Net spin moments per atom of crystals of space group Fm-3m

Below are the net spin moments per atom of 8 crystals of space group Fm-3m. The values come from r2SCAN calculations done in VASP, not from measurement. The relaxation of the structures was carried out with PBEsol, before the calculations reported here. The mean atomic mass is not a result of the calculations. It follows directly from the formula.

| crystal | mean atomic mass (u) | net moment per atom (μB) |
|---|---|---|
| Sr2TiMnO6 | 37 | 0.300 |
| Ca2NiWO6 | 42 | 0.200 |
| Fe2SnPbO6 | 53 | 0.771 |
| Mn3Ga | 59 | 1.517 |
| TiCoBi2O6 | 62 | 0.312 |
| Cs2ReCl6 | 74 | 0.333 |
| Cs3HoBr6 | 104 | 0.404 |
| Cs3ErBr6 | 105 | 0.300 |

The net spin moment per atom ranges from 0.200 μB for Ca2NiWO6 to 1.517 μB for Mn3Ga. The mean atomic mass does not follow the net spin moment per atom in any clear way in this set.